Point defects in crystals that contain phosphorus, distance to the site's neighbours and substitution energy

This table holds calculated distance to the site's neighbours and substitution energy for 16 point defects in crystals that contain phosphorus. The method was MACE-MPA-0, and the program was MACE 0.3.16.

| crystal | crystal structure | defect | mean distance to neighbours (Å) | substitution energy (eV) |
|---|---|---|---|---|
| GaIn3P4 | Amm2 | Ti-doped, cell of 32 atoms | 2.42 | -0.21 |
| Cu4SnP10 | R3m | Ge-doped, cell of 30 atoms | 2.39 | 0.47 |
| Pd5SnP | P4/mmm | Ge-doped, cell of 28 atoms | 2.83 | 0.62 |
| CdGeP2 | I-42d | N-doped, cell of 32 atoms | 2.16 | 0.70 |
| B2PN | Cm | O-doped, cell of 24 atoms | 1.95 | -1.14 |
| Al4SbAs2P | Pmm2 | S-doped, cell of 32 atoms | 2.48 | -0.20 |
| Ge2PBr | – | C-doped, sheet, cell of 32 atoms | 2.05 | 1.67 |
| In5As4P | R3m | Te-doped, cell of 30 atoms | 2.91 | 0.22 |
| Al6P5N | P31m | S-doped, cell of 36 atoms | 2.43 | -0.88 |
| Al2SbP | R3m | Sn-doped, cell of 28 atoms | 2.64 | 0.73 |
| ZrTiP2Cl2 | – | Ga-doped, sheet, cell of 36 atoms | 3.04 | 0.78 |
| ZnGeP2 | I-42d | Cu-doped, cell of 40 atoms | 2.28 | 0.38 |
| Al3GaSbAs2P | Pm | Zn-doped, cell of 32 atoms | 2.51 | 0.35 |
| Al2InAsP2 | P3m1 | Si-doped, cell of 54 atoms | 2.47 | 1.41 |
| Ga2InAsP2 | Imm2 | Sn-doped, cell of 30 atoms | 2.67 | 1.16 |
| In2AsP | R3m | Zn-doped, cell of 28 atoms | 2.49 | -0.07 |

No clear link between substitution energy and distance to the site's neighbours appears here. Distance to the site's neighbours ranges from 1.95 Å for O-doped B2PN to 3.04 Å for Ga-doped ZrTiP2Cl2. Defect energies are for neutral defects, with atoms exchanged with the pure elements.